This table gives calculated band gaps of 12 crystals that contain magnesium. The calculations were done with PBE0 in VASP 6.6.1. Before these calculations, the structures were relaxed with PBEsol. The mean atomic mass needs no calculation, since it follows from each formula.

| crystal | structure | mean atomic mass (u) | band gap (eV) |
|---|---|---|---|
| MgHgSe2 | P3m1 | 95.7 | 1.85 |
| MgCdTeSe | P3m1 | 85.8 | 2.42 |
| MgZnSe2 | Pca2_1 | 61.9 | 3.79 |
| Mg2SiSnAs4 | I-4 | 61.9 | 2.51 |
| MgZn2CdSeS3 | Cm | 55.3 | 3.55 |
| MgSe | wurtzite | 51.6 | 4.31 |
| MgZnCd2O4 | P3m1 | 47.3 | 2.23 |
| Mg4AsCl5 | P-62m | 34.9 | 4.28 |
| Mg4SiPbO8 | F-43m | 32.9 | 4.14 |
| SrMgF4 | P4/nmm | 31.3 | 8.89 |
| CaMgMnO4 | I4mm | 26.2 | 3.19 |
| Li6MgCl8 | Fm-3m | 23.3 | 8.31 |

SrMgF4 has the largest band gap in the table (8.89 eV), and MgHgSe2 has the smallest band gap (1.85 eV). For most crystals, the larger the band gap, the lower the mean atomic mass. MgSe and CaMgMnO4 go against this. MgSe has the larger band gap (4.31 eV against 3.19 eV), yet its mean atomic mass, 51.6 u, is higher than that of CaMgMnO4, 26.2 u.